The table collects calculated band gaps for 11 crystals that contain fluorine. The method was PBEsol, and the program FLEUR. The geometries were not relaxed with the method used here but beforehand with LDA. Unlike the other columns, the mean atomic mass was not calculated but taken from the formula.

<table>
<tr><th>crystal</th><th>mean atomic mass (u)</th><th>band gap (eV)</th></tr>
<tr><td>LiF (rock salt)</td><td>13</td><td>9.8</td></tr>
<tr><td>KF (rock salt)</td><td>29</td><td>6.6</td></tr>
<tr><td>NaF (rock salt)</td><td>21</td><td>6.6</td></tr>
<tr><td>NaF (P6_3/mmc)</td><td>21</td><td>5.8</td></tr>
<tr><td>Ba2ScGaO4F2 (I4/mmm)</td><td>49</td><td>3.6</td></tr>
<tr><td>RbMnF3 (cubic perovskite)</td><td>39</td><td>2.6</td></tr>
<tr><td>BaCuSF (P4/nmm)</td><td>63</td><td>1.5</td></tr>
<tr><td>BaCuTeF (P4/nmm)</td><td>87</td><td>0.8</td></tr>
<tr><td>Ba2GaFeO4F2 (I4/mmm)</td><td>50</td><td>0.0</td></tr>
<tr><td>Cu2Ag2PF (P4mm)</td><td>65</td><td>0.0</td></tr>
<tr><td>TiClF (P6_3/mmc)</td><td>34</td><td>0.0</td></tr>
</table>

By and large, the mean atomic mass falls as the band gap rises in this table, so that a larger band gap usually means a lower mean atomic mass. An exception is BaCuSF: its band gap is larger than that of TiClF (1.5 eV against 0.0 eV), yet its mean atomic mass is higher (63 u against 34 u). If we separate the 3 crystals that contain copper from the rest, we find a mean band gap of 0.8 eV for them and of 4.4 eV for the others.